### Density and volume per atom of crystals that contain sulfur

Here you will find calculated values of the density and volume per atom for 17 crystals that contain sulfur. The calculations were done with PET-OMAD-S in UPET 0.3.1. The mean atomic mass in the table is not a result of the calculations. It follows directly from the chemical formula.

```
crystal	structure	density (g/cm³)	volume per atom (Å³)	mean atomic mass (u)
Li2S	Pnma	1.811	14.04	15.3
Mg2TeS	R3m	3.141	27.52	52.1
NaLi2AgS2	P-4m2	3.191	18.12	34.8
Na3ScIn2S6	C2/m	3.626	20.45	44.7
HfWS5	I4mm	3.660	33.88	74.7
TaVS5	Pm	4.482	20.76	56.0
MgNi4S6	R-3	4.795	14.21	41.0
Cu2SnS3	Cc	4.850	19.52	57.0
MgZn4HgSe2S4	Cm	4.926	21.71	64.4
Mg2ZnCd4S7	R-3m	5.054	18.49	56.3
NiS	P4_2/m	5.393	13.97	45.4
AlInHgTe2S2	C2	5.496	28.56	94.5
CdBiS2Br	C2/m	6.368	24.27	93.1
MgSnPb3S5	I4mm	6.392	24.03	92.5
Nb4CS2N	P-3m1	7.251	13.22	57.7
CdPb2SeS2	I4/mmm	7.542	24.58	111.7
HgPbS2	R-3m	8.609	22.76	118.0
```

The volume per atom ranges from 13.22 Å³ for Nb4CS2N to 33.88 Å³ for HfWS5. As a general tendency, the volume per atom is larger where the mean atomic mass is higher. Not every pair follows the trend. Nb4CS2N, whose mean atomic mass is higher than that of Na3ScIn2S6 (57.7 u versus 44.7 u), has a volume per atom of 13.22 Å³, which is smaller than the 20.45 Å³ found for Na3ScIn2S6.